### Computed Debye temperature, bulk modulus and density for a set of crystals that contain tellurium

The table lists the Debye temperature, bulk modulus and density of 16 crystals that contain tellurium, calculated with Stillinger-Weber in LAMMPS.

```
crystal     structure  elastic Debye temperature (K)  bulk modulus (GPa)  density (g/cm³)
Zn4CdTeSe4        R3m                         262.55                  68              5.5
Hg5TeSe4         Imm2                         158.40                  49              8.2
CdTe           P6_422                         124.78                  45              6.2
Hg4TeSe3         Pmm2                         156.82                  49              8.2
Cd4TeS3            Cm                         280.34                  56              5.2
Zn4Te2SeS        Amm2                         286.27                  82              5.2
ZnCd4Te5          R3m                         192.21                  45              5.8
ZnCd2TeSeS       Pmm2                         259.55                  59              5.4
Cd4TeSeS2       I-42m                         264.18                  54              5.4
Cd7Te5SeS          Cm                         209.88                  46              5.8
Cd4TeSe2S          P1                         248.39                  52              5.6
HgCdTe2        P6_3mc                         161.45                  42              7.0
Zn4Te3Se         P3m1                         239.52                  64              5.6
Zn4TeSeS2       P-42m                         314.24                  81              4.8
Hg5TeSeS3        Imm2                         172.33                  57              8.0
Zn4TeSe2S       I-42m                         297.43                  76              5.1
```

As a rule, though not always, a higher bulk modulus comes with a higher Debye temperature. Zn4Te3Se does not follow this pattern: its bulk modulus is higher than that of Cd4TeSeS2 (64 GPa against 54 GPa), yet its Debye temperature is lower (239.52 K against 264.18 K). Splitting the table, the 7 crystals that contain zinc give a mean bulk modulus of 68 GPa, while the others give 50 GPa. Not all of these crystals need be possible to make. Calculations like these do not decide that, and some exist only on paper.